# Calculated maximum atomic spin moments across crystals of four elements

For 9 crystals of four elements, we calculate the maximum atomic spin moments with r2SCAN, running the calculations in VASP 6.6.1, and collect the results in the table below. A prior relaxation with PBE+U fixes the crystal structures used here. The mean atomic mass is simple arithmetic on the formula, not an output of the calculations.

```
crystal,structure,max. spin moment of an atom (μB),mean atomic mass (u)
NaLi2VO4,Pmn2_1,0.0,19
NaCoAg2O3,P4_2/mnm,1.8,49
CrBiSbO5,P-1,2.9,58
RbLi2MnO3,Pmmn,3.5,29
FeNi3Ge2O8,P2_1/c,3.6,36
SrNbFeO5,C2/c,4.0,40
Li5Mn5Fe2O12,C2,4.2,26
MnFe2B2O6,Pnnm,4.5,26
Nb2Mn2Cd2O9,P-3c1,4.5,44
```

Among the crystals, 4 contain manganese. Their mean maximum atomic spin moment is 4.2 μB, against 2.5 μB for all the others. In these crystals, the mean atomic mass does not follow the maximum atomic spin moment in any clear way.

Such calculations cannot tell whether all of these crystals can be made. A few of them exist only on paper.